The table lists 14 crystals that contain cadmium with their Poisson's ratio, elastic constant C44 and formation energy, calculated with SevenNet-l3i5 in SevenNet.

\begin{tabular}{lrrrr}
\hline
crystal & structure & Poisson's ratio & C44 (GPa) & formation energy (eV/atom) \\
\hline
Ca2ZnCdS4 & P4/mmm & 0.279 & 26.5 & -1.2706 \\
SrHf2CdO6 & Fm-3m & 0.288 & 61.4 & -2.8277 \\
GaCdSbSe & R3m & 0.317 & 14.4 & -0.3917 \\
Ta2CdO6 & P4\_2/mnm & 0.332 & 53.1 & -2.4627 \\
Cd2Ru2O7 & Fd-3m & 0.335 & 71.2 & -0.9706 \\
ZnCd2HgTe4 & P3m1 & 0.342 & 11.3 & -0.3796 \\
Mg3Zn4CdO8 & R-3m & 0.345 & 48.5 & -1.7491 \\
CdSiAs2 & I-42d & 0.345 & 26.4 & -0.1371 \\
MgCd3Se2S2 & R3m & 0.350 & 13.9 & -0.8022 \\
MgCd2S3 & P3m1 & 0.362 & 13.8 & -0.8948 \\
Cd2HgSe2S & I-4m2 & 0.364 & 20.0 & -0.4897 \\
Cd4CF4 & I4/mmm & 0.383 & 15.0 & -1.1816 \\
Zn3CdO4 & P-43m & 0.384 & 49.1 & -1.3015 \\
In2CdSnO6 & P-6m2 & 0.388 & 39.9 & -1.2959 \\
\hline
\end{tabular}

Elastic constant C44: maximum for Cd2Ru2O7 (71.2 GPa), minimum for ZnCd2HgTe4 (11.3 GPa). A higher elastic constant C44 tends to go with a lower formation energy, though not in every case. An exception is CdSiAs2: its elastic constant C44 is higher than that of MgCd2S3 (26.4 GPa against 13.8 GPa), yet its formation energy is higher (-0.1371 eV/atom against -0.8948 eV/atom).